**Crystals that contain niobium: mean nearest-neighbour distance and minimum direct gap**

The mean nearest-neighbour distance and minimum direct gap of 6 crystals that contain niobium are given below. Each value is a calculated result. The calculations used rev-vdW-DF2 in VASP.

```
crystal	structure	mean nearest-neighbour distance (Å)	minimum direct gap (eV)
NbAlTe4	I222	2.639	0.592
TaNbN2	Imm2	2.225	0.606
NbPb2SbO6	Pmm2	2.063	1.146
NbCl3O	P-42_1m	2.148	2.792
NbInF8	Amm2	1.986	3.914
NbAlF8	Amm2	1.775	4.223
```

The largest mean nearest-neighbour distance belongs to NbAlTe4, with 2.639 Å. The smallest belongs to NbAlF8, with 1.775 Å. The minimum direct gap mostly falls as the mean nearest-neighbour distance grows. A few crystals may break this pattern. NbCl3O and NbPb2SbO6 go against this tendency. NbCl3O has the larger mean nearest-neighbour distance, 2.148 Å against 2.063 Å. Yet its minimum direct gap is larger, 2.792 eV against 1.146 eV.